GPAW 26.7.0 calculations at the PBE level gave the minimum optical phonon frequency, maximum zone-centre phonon frequency without LO shift and band gap of the 6 crystals that contain sulfur listed here.

```
crystal           min. optical phonon at Γ (cm⁻¹)  max. phonon at Γ, no LO shift (cm⁻¹)  band gap (eV)
HgPbTeS (P3m1)                              11.79                                   177          0.170
Cd3HgSeS3 (P3m1)                            23.00                                   276          0.164
TiTl2As2S6 (P-3)                            32.91                                   352          0.845
MnHgS2 (P3m1)                               39.62                                   285          0.000
CuInS2 (P3m1)                               45.03                                   313          0.000
TiMoCS (P-6m2)                              85.15                                   651          0.000
```

Crystals with a larger band gap mostly have a lower minimum optical phonon frequency. TiTl2As2S6 runs against this: its band gap is larger than that of HgPbTeS (0.845 eV against 0.170 eV), but its minimum optical phonon frequency is higher (32.91 cm⁻¹ against 11.79 cm⁻¹).